### Calculated mean nearest-neighbour distance and band gap for sheets that contain arsenic

Calculations with PBEsol, run in VASP, gave the mean nearest-neighbour distance and band gap of 10 sheets that contain arsenic, which are listed in the table.

\begin{tabular}{lrr}
\hline
crystal & mean nearest-neighbour distance (Å) & band gap (eV) \\
\hline
Ni2AsI & 2.399 & 0.0 \\
VGe2As & 2.479 & 0.0 \\
Co2AsI & 2.316 & 0.0 \\
RhIrAs2I2 & 2.533 & 0.0 \\
Mn2AsPTe6 & 2.525 & 0.0 \\
Sb3AsTe3Se3 & 2.802 & 0.4 \\
Sb2As2Te4SeS & 2.730 & 0.5 \\
Bi3AsTe4SeS & 2.865 & 0.8 \\
Zr2As2BrCl & 2.653 & 1.1 \\
AsI3 & 2.845 & 2.2 \\
\hline
\end{tabular}

A larger band gap tended to go with a larger mean nearest-neighbour distance in this set. Comparing Zr2As2BrCl with Sb3AsTe3Se3 went against the tendency: the band gap of Zr2As2BrCl was larger (1.1 eV against 0.4 eV), yet its mean nearest-neighbour distance was smaller (2.653 Å against 2.802 Å).